Here are 16 point defects in crystals that contain nitrogen. For each one the table gives the change in volume per atom, density of states near the Fermi level and distance to the site's neighbours. These are calculated values, from r2SCAN runs in GPAW 26.7.0.

```
crystal,crystal structure,defect,change in volume (%),DOS within 0.4 eV of the Fermi level (states/eV per atom),mean distance to neighbours (Å)
Hf3CN2,P-3m1,16.7% Pb,11.67,0.18,2.87
Ti2NbCN2,Imm2,25% P,10.53,0.33,2.42
TiTaCN,R3m,25% P,7.05,0.32,2.39
Hf4C3N,Pm-3m,25% Y,5.76,0.12,2.35
Ti6C5N,P-3m1,16.7% Hf,4.07,0.19,2.26
Zr2HfN3,I4/mmm,"P-doped, cell of 30 atoms",3.51,0.31,2.44
TaWN2,Pmm2,25% O,2.13,0.49,2.27
ZrHfN2,P-6m2,25% C,2.12,0.24,2.28
Zr2Hf3N5,Immm,20% C,1.70,0.28,2.28
ZrTi2N3,Immm,25% Mn,1.57,0.36,2.23
Ta3VW2N6,Pmm2,16.7% O,0.96,0.46,2.26
TaWCN,Pmm2,25% Nb,0.04,0.09,2.24
TaNbN2,P3m1,16.7% Mo,-0.42,0.23,2.18
TaNb3V2N6,P3m1,16.7% W,-0.55,0.18,2.16
TaNb7N8,Pmm2,14.3% V,-2.14,0.20,2.16
ZrN,rock salt,25% Nb,-2.84,0.40,2.27
```

- A near match in distance to the site's neighbours (2.42 Å for Ti2NbCN2 with 25% P, 2.44 Å for P-doped Zr2HfN3) does not mean a near match in change in volume per atom. Here it is 10.53 % against 3.51 %.
- Compare the distance to the site's neighbours with the change in volume per atom. In most cases the crystal whose distance to the site's neighbours is larger also has the larger change in volume per atom.
- Compare ZrN with 25% Nb and ZrTi2N3 with 25% Mn. ZrN with 25% Nb has the larger distance to the site's neighbours, 2.27 Å against 2.23 Å. But its change in volume per atom, −2.84 %, is smaller than the 1.57 % of ZrTi2N3 with 25% Mn.